For 11 crystals that contain scandium, the volume per atom, band gap and formation energy were calculated with vdW-DF, using SIESTA 5.4.2. The table collects the results. No calculation enters the mean atomic mass, which is fixed by the formula of each crystal.

| crystal | volume per atom (Å³) | band gap (eV) | mean atomic mass (u) | formation energy (eV/atom) |
|---|---|---|---|---|
| ScAl3O6 (R3) | 9.73 | 5.0 | 22.19 | -3.276 |
| ScAl2InO6 (Imm2) | 10.35 | 2.2 | 30.97 | -2.875 |
| ScN (rock salt) | 11.83 | 0.1 | 29.48 | -2.218 |
| NaScO2 (I4_1/amd) | 11.96 | 3.5 | 24.99 | -3.039 |
| Sc4In3N7 (R3m) | 12.65 | 0.9 | 44.45 | -1.156 |
| LaScO3 (I4/mcm) | 13.85 | 3.4 | 46.37 | -3.768 |
| ScTaPb2O6 (Amm2) | 14.67 | 2.9 | 73.63 | -2.573 |
| ScNbPb2O6 (Amm2) | 14.86 | 2.8 | 64.83 | -2.505 |
| ScTi5 (P-62m) | 18.75 | 0.0 | 47.38 | 0.020 |
| ScTa5 (P-62m) | 19.61 | 0.0 | 158.28 | 0.275 |
| ScHf5 (P-62m) | 23.01 | 0.0 | 156.23 | -0.018 |

The largest volume per atom belongs to ScHf5 (23.01 Å³), the smallest volume per atom to ScAl3O6 (9.73 Å³). There is a tendency for the volume per atom to be larger in crystals whose mean atomic mass is higher. Compare ScAl2InO6 with NaScO2: a higher mean atomic mass for ScAl2InO6 (30.97 u against 24.99 u) comes with a smaller volume per atom (10.35 Å³ against 11.96 Å³). Among the 6 crystals that contain oxygen, the mean volume per atom is 12.57 Å³. The other crystals give a mean of 17.17 Å³.